The values of maximum atomic spin moments shown here for 15 crystals that contain zinc were obtained from calculations with PBE, run in Quantum ESPRESSO. Before these calculations, all structures were relaxed with PBEsol. The mean atomic mass in the table comes from the formula of each crystal rather than from the calculations.

```
crystal       structure  max. spin moment of an atom (μB)  mean atomic mass (u)
MnZnO3           I4/mcm                             2.095                    34
ZnNi2O4            Imma                             1.003                    35
ZnFeO2             C2/m                             3.316                    38
ZnCoO2               Cm                             2.356                    39
Zn2NiO3            Imm2                             1.294                    40
Zn2CoO3            Imm2                             2.245                    40
Zn2CuO3           I-4m2                             0.001                    40
Mn3ZnAl5Cu3        P4mm                             2.310                    46
Zn2Fe3Co3C2        P4mm                             1.369                    50
MnZn          CsCl type                             2.822                    60
ZnCo2Ni          P4/mmm                             1.537                    60
Mn2Zn3Ni         P4/mmm                             0.011                    61
Zn2Co2TeSeO2       P3m1                             2.179                    61
MnZn4Se5            R3m                             4.155                    71
ZnCoTe2             R3m                             1.433                    95
```

No clear connection between maximum atomic spin moment and mean atomic mass can be seen among these crystals. The mean maximum atomic spin moment is 0.961 μB for the 4 crystals that contain nickel and 2.207 μB for all other entries.